Crystals of space group Fmmm compared by density of states near the Fermi level and formation energy

The table lists 8 crystals of space group Fmmm with their density of states near the Fermi level and formation energy. All values come from PBEsol calculations run in VASP 6.6.1.

\begin{tabular}{lrr}
\hline
crystal & DOS within 0.2 eV of the Fermi level (states/eV per atom) & formation energy (eV/atom) \\
\hline
Co7Pd & 1.1 & 0.060 \\
AlCoCu & 0.6 & 0.053 \\
Co7Rh & 1.2 & 0.050 \\
CoMo2 & 0.6 & 0.043 \\
MnGa2Hg2 & 0.5 & 0.034 \\
W4Mo3 & 0.5 & -0.002 \\
W4Mo & 0.5 & -0.008 \\
AlGaCu & 0.3 & -0.124 \\
\hline
\end{tabular}

Co7Pd has the highest formation energy here, 0.060 eV/atom. AlGaCu has the lowest, -0.124 eV/atom. The formation energy and the density of states near the Fermi level tend to move together. A higher formation energy usually comes with a higher density of states near the Fermi level. There can be exceptions. Co7Pd and Co7Rh break the pattern. The formation energy of Co7Pd is higher: 0.060 eV/atom against 0.050 eV/atom. But its density of states near the Fermi level is lower: 1.1 states/eV per atom against 1.2 states/eV per atom. Take the 4 crystals that contain cobalt as one group. Their formation energy averages 0.051 eV/atom. Everything else averages -0.025 eV/atom.